CP2K 2026.2 was used with PBE to calculate the volume per atom, minimum direct gap and density of 11 crystals of space group P4/nmm. The table gives the results. Mean atomic mass depends only on the formula. It is not a result of the calculations.

| crystal | volume per atom (Å³) | minimum direct gap (eV) | mean atomic mass (u) | density (g/cm³) |
|---|---|---|---|---|
| PbIBr | 38.4 | 1.9 | 138.00 | 5.97 |
| BaCdBiF | 28.5 | 0.2 | 119.43 | 6.95 |
| SnIBr | 37.2 | 1.6 | 108.50 | 4.84 |
| SrIBr | 39.4 | 3.3 | 98.14 | 4.13 |
| BaIF | 30.6 | 4.1 | 94.41 | 5.13 |
| BaBrF | 26.4 | 4.9 | 78.74 | 4.96 |
| BaClF | 24.2 | 5.4 | 63.93 | 4.39 |
| NaLaSO | 20.3 | 3.0 | 52.49 | 4.29 |
| NaMgAs | 23.7 | 0.9 | 40.74 | 2.85 |
| ScClO | 17.6 | 4.1 | 32.13 | 3.03 |
| KMgP | 25.9 | 1.6 | 31.46 | 2.02 |

The density is highest for BaCdBiF and lowest for KMgP. The values are 6.95 g/cm³ and 2.02 g/cm³. The mean atomic mass tends to follow the density. It is mostly higher where the density is higher.

BaIF is an exception. Its density is higher than that of SnIBr, 5.13 g/cm³ against 4.84 g/cm³. Yet its mean atomic mass is lower, 94.41 u against 108.50 u. SnIBr has the heavier atoms, yet it is the less dense of the two. Its atoms take up more room: 37.2 Å³ per atom against 30.6 Å³ for BaIF. That accounts for it, since density is mean atomic mass over volume per atom. The density rises steadily down the group: BaClF 4.39 g/cm³, BaBrF 4.96 g/cm³, BaIF 5.13 g/cm³. The mean density is 5.36 g/cm³ for the 4 crystals that contain barium. It is 3.88 g/cm³ for the remaining ones.